The table below lists the minimum direct gap and ionisation energy of 9 films with (11-20) faces. All values were calculated with RPBE+D3 in GPAW. All structures used here were first relaxed with PBEsol.

| crystal | crystal structure | film | minimum direct gap (eV) | ionisation energy (eV) |
|---|---|---|---|---|
| SrCaF4(11-20) | R-3m | 4.0 Å | 5.731 | 6.97 |
| SrPbF4(11-20) | R-3m | 8.3 Å | 4.861 | 5.98 |
| Ag2IBr(11-20) | R3m | 6.7 Å | 2.037 | 5.61 |
| AlAs(11-20) | wurtzite | 8.0 Å | 1.717 | 5.45 |
| GaAlAs2(11-20) | R3m | 8.0 Å | 1.598 | 4.98 |
| CdSiCS(11-20) | P3m1 | 10.0 Å | 1.163 | 4.66 |
| Al2SbP(11-20) | P3m1 | 12.3 Å | 0.994 | 4.74 |
| Sn(11-20) | R-3 | 7.0 Å, H-capped | 0.863 | 4.52 |
| KSr2AsI2(11-20) | P-6m2 | 9.0 Å | 0.822 | 3.05 |

- The minimum direct gap and the ionisation energy tend to go together in this table: a larger minimum direct gap usually comes with a higher ionisation energy.
- Compare CdSiCS(11-20) with Al2SbP(11-20). Although CdSiCS(11-20) has the larger minimum direct gap (1.163 eV versus 0.994 eV), its ionisation energy of 4.66 eV is lower than the 4.74 eV of Al2SbP(11-20).
- The ionisation energy is highest for SrCaF4(11-20) (6.97 eV) and lowest for KSr2AsI2(11-20) (3.05 eV).